Crystals of space group P3m1: density of states near the Fermi level, mean nearest-neighbour distance and formation energy

For 9 crystals of space group P3m1, the table lists density of states near the Fermi level, mean nearest-neighbour distance and formation energy as calculated at the r2SCAN-L level in VASP. I did not calculate the mean atomic mass. It follows from the chemical formula.

| crystal | DOS within 0.2 eV of the Fermi level (states/eV per atom) | mean nearest-neighbour distance (Å) | formation energy (eV/atom) | mean atomic mass (u) |
|---|---|---|---|---|
| TaWSi2C4 | 0.301 | 1.9452 | 0.05 | 59 |
| HfMoSi2C4 | 0.300 | 1.9510 | 0.01 | 47 |
| In4PN3 | 0.083 | 2.2169 | −0.04 | 67 |
| ZrTa2SiC4 | 0.616 | 2.0143 | −0.11 | 66 |
| AgAuPd2Sn | 0.438 | 2.7165 | −0.18 | 127 |
| AuPd2SnSb | 0.403 | 2.7432 | −0.25 | 130 |
| GaAuPd2Sn | 0.449 | 2.6390 | −0.27 | 120 |
| B4PN3 | 0.032 | 1.6134 | −0.62 | 15 |
| Al4PN3 | 0.035 | 1.9413 | −1.12 | 23 |

The formation energy is highest for TaWSi2C4 and lowest for Al4PN3. There is no evident tendency linking density of states near the Fermi level and formation energy among these entries. Averaged over the 3 crystals that contain phosphorus, the formation energy is −0.59 eV/atom. For the rest it is −0.12 eV/atom.